## Calculated ionisation energy, electron affinity and band gap for films that contain oxygen

Below are ionisation energy, electron affinity and band gap of 10 films that contain oxygen. They come from HSEsol calculations run in VASP 6.6.1. Before these calculations, the structures had been relaxed with PBE.

```
crystal         crystal structure    film  ionisation energy (eV)  electron affinity (eV)  band gap (eV)
SiO2(0001)                 P3_121   7.3 Å                     9.7                   4.509          5.219
GeO2(0001)                 P3_121   7.7 Å                     9.6                   5.421          4.189
Al2O3(10-11)                 R-3c   6.0 Å                     9.5                   2.998          6.508
ZrGeO4(100)                 I-4m2   5.8 Å                     7.6                   3.524          4.082
CeO2(111)                fluorite   6.3 Å                     7.2                   3.834          3.373
MgO(001)                rock salt  12.7 Å                     6.5                   1.444          5.007
ZrO2(100)                P4_2/nmc   9.1 Å                     6.1                   1.779          4.331
HfO2(001)                  rutile   4.8 Å                     5.9                   1.932          3.955
CuBiSeO(100)               P4/nmm   7.9 Å                     4.9                   3.742          1.191
Mg3SeO2(11-20)              P-3m1   9.9 Å                     4.4                   3.743          0.618
```

Sorting by the ionisation energy roughly sorts the crystals by the band gap as well, in the same direction. The tendency does not hold for GeO2(0001) and MgO(001). GeO2(0001) has a higher ionisation energy (9.6 eV vs. 6.5 eV). Its band gap is nonetheless smaller (4.189 eV vs. 5.007 eV). The band gap ranges from 0.618 eV for Mg3SeO2(11-20) to 6.508 eV for Al2O3(10-11).